**Computed volume per atom and density across crystals of space group R3m that contain tin**

We calculate volume per atom and density for 9 crystals of space group R3m that contain tin with PBEsol, using SIESTA, and list them below. The atomic mass column needs no calculation. Each value derives from the formula.

| crystal | volume per atom (Å³) | density (g/cm³) | mean atomic mass (u) |
|---|---|---|---|
| Si3Sn2 | 25.8 | 4.1 | 64 |
| MgSnAs2 | 28.2 | 4.3 | 73 |
| SnPbSeS | 26.4 | 6.9 | 109 |
| ScNbCo2Sn2 | 18.0 | 7.6 | 82 |
| Si6SnC | 18.9 | 3.3 | 37 |
| Li3ZnSn | 16.2 | 4.2 | 41 |
| Si3Ge4Sn | 23.5 | 4.4 | 62 |
| CuSnSb2 | 29.4 | 6.0 | 106 |
| Si6SnPb | 24.0 | 4.3 | 62 |

- Across the table, mean atomic masses and densities mostly rise together.
- Exceptions exist, among them Si3Sn2 and Si3Ge4Sn. The mean atomic mass of Si3Sn2 is higher (64 u versus 62 u), while its density is lower (4.1 g/cm³ versus 4.4 g/cm³).
- Although its atoms are heavier, Si3Sn2 is the less dense crystal. The reason is space: the volume per atom of Si3Sn2 is 25.8 Å³, while that of Si3Ge4Sn is 23.5 Å³. Since density equals mean atomic mass divided by volume per atom, this outweighs the heavier atoms.
- The mean density is 4.0 g/cm³ for the 4 crystals that contain silicon and 5.8 g/cm³ for all others.